For 9 crystals that contain selenium, I give the volume per atom and density below. These are calculated values, obtained with PBE as implemented in VASP.

| crystal | volume per atom (Å³) | density (g/cm³) |
|---|---|---|
| Y4P2Se3 (P-6m2) | 27.02 | 4.47 |
| Sc2GaInSe6 (P-3m1) | 26.69 | 4.66 |
| CsYCdSe3 (Cmcm) | 32.87 | 4.81 |
| Cu6SeS5 (P3m1) | 17.74 | 4.84 |
| ScGeSbSe4 (Cmme) | 25.32 | 5.20 |
| ZrTiSe4 (P2_1) | 22.72 | 5.54 |
| Cd2HgSe2S (I-4m2) | 28.85 | 5.90 |
| Hf3TiSe8 (P-4m2) | 23.34 | 7.20 |
| NbPtTe2Se2 (P2/m) | 26.76 | 7.25 |

Of all entries, NbPtTe2Se2 shows the highest density, 7.25 g/cm³. At the other end is Y4P2Se3, with 4.47 g/cm³. There is no evident trend connecting the density with the volume per atom in these data. To get density in g/cm³, I take the mean atomic mass in u, divide it by the volume per atom in Å³, and multiply by 1.6605. I note that CsYCdSe3 and Cu6SeS5 are close in density, 4.81 g/cm³ versus 4.84 g/cm³, yet far apart in volume per atom, 32.87 Å³ versus 17.74 Å³.